**Ionisation energy and minimum direct gap for a set of films with (001) faces**

We calculated the ionisation energy and minimum direct gap of 6 films with (001) faces with HSE06@PBE. The calculations used GPAW. The table gives the results. Before these calculations, all structures had been relaxed with PBEsol.

| crystal | crystal structure | film | ionisation energy (eV) | minimum direct gap (eV) |
|---|---|---|---|---|
| Ge(001) | P4_32_12 | 8.8 Å, H-capped | 5.465 | 2.130 |
| PbSe(001) | rock salt | 9.2 Å | 4.645 | 1.080 |
| RuSe2(001) | Pa-3 | 8.9 Å | 5.508 | 1.405 |
| ZrSiO4(001) | I4_1/a | 5.2 Å | 8.691 | 6.306 |
| CsCl(001) | rock salt | 10.4 Å | 6.809 | 5.943 |
| GeO2(001) | Pbcn | 9.6 Å | 8.934 | 4.174 |

ZrSiO4(001) has the largest minimum direct gap, 6.306 eV. PbSe(001) has the smallest minimum direct gap, 1.080 eV. In most cases, a larger minimum direct gap goes with a higher ionisation energy. Compare Ge(001) with RuSe2(001). The minimum direct gap of Ge(001) is larger, at 2.130 eV against 1.405 eV. But its ionisation energy is lower, at 5.465 eV against 5.508 eV.